A table of mean nearest-neighbour distance and maximum atomic spin moment for crystals of space group Cmmm

I calculated the mean nearest-neighbour distance and maximum atomic spin moment of 8 crystals of space group Cmmm with PBEsol, using the unnamed code, and the values are collected below. Unlike the other columns, the mean atomic mass follows directly from the formula.

\begin{tabular}{lrrr}
\hline
crystal & mean atomic mass (u) & mean nearest-neighbour distance (Å) & max. spin moment of an atom (μB) \\
\hline
GdCo4Ni & 75.3 & 2.45 & 6.785 \\
FeCoNi6 & 58.4 & 2.45 & 2.791 \\
Fe6Ni3IrRu2 & 75.5 & 2.44 & 2.282 \\
Mn3Co2RuGe6 & 68.3 & 2.44 & 1.757 \\
Mn3Co2NiGe6 & 64.8 & 2.43 & 1.720 \\
Mn3Co2NiSi6 & 42.5 & 2.36 & 1.230 \\
VWO4 & 49.8 & 1.94 & 1.031 \\
Al3Fe4Ni & 45.4 & 2.42 & 0.466 \\
\hline
\end{tabular}

The maximum atomic spin moment and the mean nearest-neighbour distance tend to go together: a larger maximum atomic spin moment mostly comes with a larger mean nearest-neighbour distance. This does not hold for Mn3Co2NiSi6 and Al3Fe4Ni. With 1.230 μB against 0.466 μB, Mn3Co2NiSi6 has the larger maximum atomic spin moment, yet its mean nearest-neighbour distance is smaller: 2.36 Å against 2.42 Å. The maximum atomic spin moment ranges from 0.466 μB for Al3Fe4Ni to 6.785 μB for GdCo4Ni.